**Formation energy and mean nearest-neighbour distance of crystals of four elements from calculation**

Using the unnamed code, we computed the formation energy and mean nearest-neighbour distance of 19 crystals of four elements at the r2SCAN level. The results are listed in the table. The mean atomic mass is included for reference and is fixed by the formula, independent of the calculations.

| crystal | mean atomic mass (u) | formation energy (eV/atom) | mean nearest-neighbour distance (Å) |
|---|---|---|---|
| Sr2ZrPbO6 (Amm2) | 56.97 | −2.6860 | 2.1838 |
| NaLaSn2O6 (P4/mmm) | 49.53 | −2.3181 | 2.1723 |
| ZrMoH2O6 (R-3) | 28.52 | −1.9119 | 1.5598 |
| Hf2Ti3VN6 (Cm) | 52.96 | −1.7850 | 2.0947 |
| ScPb2BiO6 (Fm-3m) | 76.43 | −1.7405 | 2.2391 |
| InBi2BrO4 (P4/mmm) | 84.58 | −1.4740 | 2.3888 |
| Hf2Ta3NbN6 (P-6m2) | 89.73 | −1.4318 | 2.2095 |
| Cs2AuSbBr6 (P4/mmm) | 106.40 | −1.2087 | 2.9758 |
| Cs2AuAsI6 (P4/mmm) | 129.91 | −0.9280 | 3.1087 |
| LiPb2BiO6 (P4/mmm) | 72.63 | −0.9050 | 2.2618 |
| Ta4CrRu3N4 (I4mm) | 94.59 | −0.6983 | 2.1174 |
| Ba4CdHgSn2 (R-3m) | 137.47 | −0.6881 | 3.6520 |
| YInB2N4 (Cm) | 35.17 | −0.5667 | 1.6757 |
| TiTa2NbSi8 (C222) | 60.61 | −0.4808 | 2.5361 |
| Ba10Al10InBi (Pmm2) | 89.41 | −0.4426 | 3.1769 |
| In3SbAsP (Imm2) | 95.35 | −0.3012 | 2.6514 |
| MgCo6Si5Ge (P-6m2) | 45.46 | −0.2937 | 2.3432 |
| BeCdSi2As4 (I-4) | 59.66 | −0.2117 | 2.3582 |
| Al3GaP2N2 (I4/mmm) | 30.08 | −0.1278 | 2.2952 |

Values of the mean nearest-neighbour distance span the interval between 1.5598 Å, found for ZrMoH2O6, and 3.6520 Å, found for Ba4CdHgSn2. A higher mean atomic mass is, for most of the crystals, accompanied by a larger mean nearest-neighbour distance. This trend is not without exceptions. Ta4CrRu3N4 has a higher mean atomic mass than MgCo6Si5Ge (94.59 u against 45.46 u), yet its mean nearest-neighbour distance is smaller (2.1174 Å against 2.3432 Å). A further exception concerns Hf2Ta3NbN6 and TiTa2NbSi8: Hf2Ta3NbN6 has the higher mean atomic mass (89.73 u against 60.61 u), yet its mean nearest-neighbour distance of 2.2095 Å is smaller than the 2.5361 Å found for TiTa2NbSi8. A comparison of Hf2Ta3NbN6 and Ba10Al10InBi reveals a clear difference in mean nearest-neighbour distance (2.2095 Å and 3.1769 Å) despite nearly equal values of the mean atomic mass (89.73 u and 89.41 u).